We calculate the mean nearest-neighbour distance, band gap and effective electron mass of 12 crystals of space group R-3m with PBE, using VASP, and collect the results in the table below.

<table>
<tr><th>crystal</th><th>mean nearest-neighbour distance (Å)</th><th>band gap (eV)</th><th>electron mass (mₑ)</th></tr>
<tr><td>K6CrIrF12</td><td>2.266</td><td>2.296</td><td>2.77</td></tr>
<tr><td>LiInF4</td><td>2.150</td><td>3.825</td><td>0.58</td></tr>
<tr><td>Zr3HfO8</td><td>2.205</td><td>3.357</td><td>0.89</td></tr>
<tr><td>Rb2Sn2O3</td><td>2.380</td><td>1.227</td><td>0.33</td></tr>
<tr><td>Mg2Ga3InO8</td><td>2.025</td><td>2.528</td><td>0.27</td></tr>
<tr><td>LiYF4</td><td>2.249</td><td>6.804</td><td>0.61</td></tr>
<tr><td>Mg6CdS7</td><td>2.625</td><td>1.924</td><td>0.43</td></tr>
<tr><td>AgSbF4</td><td>2.322</td><td>2.581</td><td>0.77</td></tr>
<tr><td>Mn2PF</td><td>2.427</td><td>0.895</td><td>0.84</td></tr>
<tr><td>BeAu4O6</td><td>1.987</td><td>0.390</td><td>1.10</td></tr>
<tr><td>CaGeS2</td><td>2.791</td><td>1.627</td><td>0.29</td></tr>
<tr><td>YTlS2</td><td>2.886</td><td>1.518</td><td>1.15</td></tr>
</table>

The effective electron mass goes up and down with no clear dependence on the band gap. The effective electron mass ranges from 0.27 mₑ for Mg2Ga3InO8 up to 2.77 mₑ for K6CrIrF12.